### Table: band gap and shear modulus for crystals that contain nickel

Each row of the table is one of 10 crystals that contain nickel. The band gap and shear modulus are given for each. The calculations used r2SCAN+rVV10 and were run in the unnamed plane-wave code.

| crystal | band gap (eV) | shear modulus (GPa) |
|---|---|---|
| Ni2SeS (P-6m2) | 0.000 | 14.29 |
| Al3NiPt (P3m1) | 0.000 | 89.49 |
| InNi (CsCl type) | 0.000 | 47.76 |
| Y2NiPtSb2 (P-4m2) | 0.146 | 57.64 |
| Y4Ni3PtSb4 (P-43m) | 0.147 | 59.90 |
| Y4NiPt3Sb4 (P-43m) | 0.365 | 55.94 |
| NiO (rock salt) | 0.791 | 100.67 |
| MnNiO3 (R-3) | 1.761 | 114.34 |
| NiH2O2 (P-3m1) | 2.640 | 45.99 |
| ZrNiF6 (Fm-3m) | 3.399 | 39.71 |

Which crystal has the highest shear modulus? It is MnNiO3, at 114.34 GPa. The lowest belongs to Ni2SeS, at 14.29 GPa. Now compare shear modulus and band gap. In this table there is no clear relation between them.